For 12 sheets that contain sulfur, effective electron mass and effective hole mass were calculated with r2SCAN+rVV10 using VASP. The results are tabulated below. The underlying structures come from a prior relaxation with PBE+D3(BJ).

```
crystal	form	electron mass (mₑ)	hole mass (mₑ)
Hf2SeS3	single layer	0.41	0.236
WS2	single layer	0.31	0.407
Hf2SnS6	2 layers	0.45	0.455
Sn2SeS3	2 layers	0.36	0.471
MoSeS	single layer	0.53	0.639
PtSnSe3S	4 layers	0.87	0.640
MoS2	3 layers	0.64	0.738
Sb2TeSeS	2 layers	0.13	0.757
WSeS	3 layers	0.59	0.959
Ga2InSe2S	single layer	0.22	2.481
GaInS2	3 layers	0.22	3.112
GaS	3 layers	0.52	4.243
```

The largest effective electron mass is found for PtSnSe3S and the smallest effective electron mass for Sb2TeSeS, at 0.87 mₑ and 0.13 mₑ. No clear link between the effective electron mass and the effective hole mass appears here.